Using GPAW with LDA, we computed the effective electron mass, band gap and mean nearest-neighbour distance of 14 crystals that contain fluorine. The results are listed in the table.

```
crystal            electron mass (mₑ)  band gap (eV)  mean nearest-neighbour distance (Å)
LiHF2 (R-3m)                    0.754            8.1                               1.3473
NaYF4 (R-3m)                    0.559            6.8                               2.2102
NaTlF4 (R-3m)                   0.551            2.8                               2.1959
SnF4 (I4/mmm)                   0.539            3.5                               1.9289
NaGaF4 (R-3m)                   0.534            4.4                               2.0195
Li2ClF (P4/mmm)                 0.515            6.1                               2.2631
SrF2 (fluorite)                 0.502            7.0                               2.4503
Li6H5F (C2/m)                   0.497            3.6                               1.9705
NaZnCO3F (P-6m2)                0.427            2.2                               1.6017
BaCuSeF (P4/nmm)                0.415            1.3                               2.5282
BaCuTeF (P4/nmm)                0.318            0.8                               2.6082
BiTeF (P6_3mc)                  0.252            0.7                               2.6559
CaAgTeF (P4/nmm)                0.220            1.4                               2.5868
CsPbBr2F (P4/mmm)               0.198            1.4                               2.8536
```

LiHF2 had the largest band gap of all the crystals, 8.1 eV, whereas the band gap of BiTeF was the smallest, 0.7 eV. When the crystals were compared, those with a larger band gap mostly also had a larger effective electron mass.

An exception to this was SrF2: its band gap (7.0 eV) was larger than that of NaTlF4 (2.8 eV), but its effective electron mass (0.502 mₑ) was smaller than that of NaTlF4 (0.551 mₑ). The 3 crystals that contain tellurium had a mean band gap of 1.0 eV, while the mean for the remaining crystals was 4.3 eV.